**Crystals with the hcp structure: volume per atom and density**

Listed below are 6 crystals with the hcp structure with their volume per atom and density, as calculated with LDA in the unnamed plane-wave code.

\begin{tabular}{lrr}
\hline
crystal & volume per atom (Å³) & density (g/cm³) \\
\hline
W & 15.74 & 19.4 \\
Au & 16.58 & 19.7 \\
I & 33.36 & 6.3 \\
Sr & 48.96 & 3.0 \\
Y & 30.08 & 4.9 \\
B & 8.64 & 2.1 \\
\hline
\end{tabular}

Au showed the highest density in the table (19.7 g/cm³), while the lowest density, 2.1 g/cm³, was found for B. The density of a crystal here gave no useful indication of its volume per atom. The density of each crystal followed from its mean atomic mass in u divided by its volume per atom in Å³, times 1.6605 for a result in g/cm³.